Calculated elastic constant C11 and bulk modulus for crystals of three elements

For 9 crystals of three elements, elastic constant C11 and bulk modulus were calculated with PET-MAD-S 1.6 using UPET. The results are tabulated below.

<table>
<tr><th>crystal</th><th>structure</th><th>C11 (GPa)</th><th>bulk modulus (GPa)</th></tr>
<tr><td>Cr2CO</td><td>P-6m2</td><td>443.79</td><td>289.2</td></tr>
<tr><td>YSc2N3</td><td>P-3m1</td><td>357.19</td><td>171.6</td></tr>
<tr><td>In4Au3P7</td><td>R3m</td><td>116.83</td><td>78.0</td></tr>
<tr><td>CdZnS2</td><td>P-4m2</td><td>103.17</td><td>66.9</td></tr>
<tr><td>CdSiAs2</td><td>I-42d</td><td>98.73</td><td>63.8</td></tr>
<tr><td>MgZnSe2</td><td>P-4m2</td><td>90.85</td><td>53.8</td></tr>
<tr><td>RbCu4Te3</td><td>P4/mmm</td><td>57.87</td><td>38.3</td></tr>
<tr><td>KSnBi</td><td>P6_3mc</td><td>38.13</td><td>19.8</td></tr>
<tr><td>CsPbI3</td><td>cubic perovskite</td><td>37.37</td><td>15.5</td></tr>
</table>

Cr2CO has the highest bulk modulus in the table, 289.2 GPa. The lowest bulk modulus, 15.5 GPa, belongs to CsPbI3. Sorting by elastic constant C11 or by bulk modulus gives the same order, with no exception.